**Crystals of space group C2/m: band gap, density and mean nearest-neighbour distance**

For this table I ran tblite with GFN1-xTB on 12 crystals of space group C2/m and took their band gap, density and mean nearest-neighbour distance from the output. Unlike the other columns, the mean atomic mass needs no calculation. The formula determines it.

```
crystal,band gap (eV),density (g/cm³),mean atomic mass (u),mean nearest-neighbour distance (Å)
Ti3SiS8,0.00,3.521,35.7,2.29
Ti2MoSnS8,0.00,4.163,47.2,2.36
CoMo2S4,0.00,5.617,54.2,2.38
TiMo2SnS8,0.00,4.386,51.2,2.39
Si3Ge,0.32,2.894,39.2,2.43
WSeS,1.54,9.114,98.3,2.45
SiGe2,0.27,4.078,57.8,2.46
Nb2CrSe4,0.00,7.683,79.1,2.46
SiGe4,0.20,4.437,63.7,2.48
Nb5Se2S2,0.00,7.197,76.3,2.59
LiAg3Br4,1.99,5.748,81.3,2.78
Ag2IBr,1.66,6.483,105.6,2.94
```

I see a general trend: a higher mean atomic mass usually comes with a higher density. An exception I noticed is SiGe2: its mean atomic mass of 57.8 u is above the 51.2 u of TiMo2SnS8, but its density, 4.078 g/cm³, is lower than the 4.386 g/cm³ I get for TiMo2SnS8. Although the atoms of SiGe2 are heavier than those of TiMo2SnS8, each takes up more room (23.53 Å³ against 19.40 Å³), and that is why SiGe2 is the less dense of the two.